# Calculated effective electron mass and band gap for crystals that contain oxygen

Here are calculated values for 11 crystals that contain oxygen, covering effective electron mass and band gap, obtained with LAK using VASP 6.6.1. The crystal structures were relaxed beforehand with r2SCAN. The mean atomic mass in the table is not a calculated result but follows directly from the formula.

```
crystal	electron mass (mₑ)	mean atomic mass (u)	band gap (eV)
Cs3KP2O6F2 (Pmn2_1)	0.456	45	5.2
HfWO5 (Pmn2_1)	0.805	63	1.3
Si3GeO8 (C2)	0.530	24	5.5
Zr2HfGeO8 (Amm2)	0.642	47	3.4
SiCO4 (P-6m2)	0.682	17	5.5
ZrHfPb2O6 (P4mm)	0.337	78	2.8
ZrGeO4 (P-4m2)	0.314	38	1.9
LaAl2BiO6 (P4/nbm)	0.593	50	3.6
HfSi3O8 (Immm)	0.875	33	4.5
Li2Ta2CdO7 (I4/mmm)	0.698	50	2.6
ZrWO5 (I4mm)	0.485	51	1.9
```

LaAl2BiO6 and ZrWO5 have nearly the same mean atomic mass (50 u and 51 u), yet their band gap differs clearly, at 3.6 eV and 1.9 eV. The mean atomic mass and the band gap broadly run against each other here: where the first is higher, the second is usually smaller. This does not hold for LaAl2BiO6 and ZrGeO4: the mean atomic mass of LaAl2BiO6 is higher (50 u compared with 38 u), but its band gap is larger, 3.6 eV against 1.9 eV. A further case that does not fit is ZrHfPb2O6 compared with ZrWO5: even with the higher mean atomic mass of the two, 78 u against 51 u, ZrHfPb2O6 shows a larger band gap of 2.8 eV, while ZrWO5 sits at 1.9 eV. The mean band gap is 5.2 eV over the 3 crystals that contain silicon and 2.8 eV over the others.